Computed formation energy, volume per atom and density of crystals that contain tin

We calculated the formation energy, volume per atom and density of 10 crystals that contain tin with PBEsol in VASP, and the table collects the results. The mean atomic mass is not a result of the calculations. It follows from the formula.

```
crystal,formation energy (eV/atom),volume per atom (Å³),mean atomic mass (u),density (g/cm³)
Ni6Cu2AuSn3 (Immm),-0.17,13.31,86.03,10.73
ZnSnO2 (I-42d),-1.14,15.15,54.02,5.92
Zn2CdSn (F-43m),0.20,19.96,90.47,7.53
GaSnPbH (P3m1),0.15,20.47,99.16,8.04
K2Sn2O3 (R-3m),-1.50,21.08,51.94,4.09
Ag3Hg3Sn2 (Pmm2),0.04,21.12,145.35,11.43
SnSiO4 (P312),-2.09,19.26,35.13,3.03
Ge5SnPb6 (P3m1),0.20,26.63,143.75,8.96
ZrGe2SnO8 (Cmmm),-2.13,10.97,40.27,6.09
CaTiSnPbO6 (F-43m),-2.32,12.50,50.98,6.77
```

The volume per atom ranges from 10.97 Å³ for ZrGe2SnO8 to 26.63 Å³ for Ge5SnPb6. A larger volume per atom tends to go with a higher mean atomic mass in this table. The tendency does not hold for K2Sn2O3 and Ni6Cu2AuSn3. Although K2Sn2O3 has the larger volume per atom, 21.08 Å³ compared with 13.31 Å³, its mean atomic mass of 51.94 u is lower than the 86.03 u of Ni6Cu2AuSn3. SnSiO4 and CaTiSnPbO6 also do not follow the rule. Judged by volume per atom, SnSiO4 ranks above CaTiSnPbO6 (19.26 Å³ against 12.50 Å³), whereas its mean atomic mass is lower than that of CaTiSnPbO6, at 35.13 u compared with 50.98 u. The volume per atom is 21.08 Å³ for K2Sn2O3 and 21.12 Å³ for Ag3Hg3Sn2, nearly the same. The mean atomic mass, however, is 51.94 u for K2Sn2O3 and 145.35 u for Ag3Hg3Sn2. Averaged over the 5 crystals that contain oxygen, the volume per atom is 15.79 Å³. For the remaining crystals the mean is 20.30 Å³.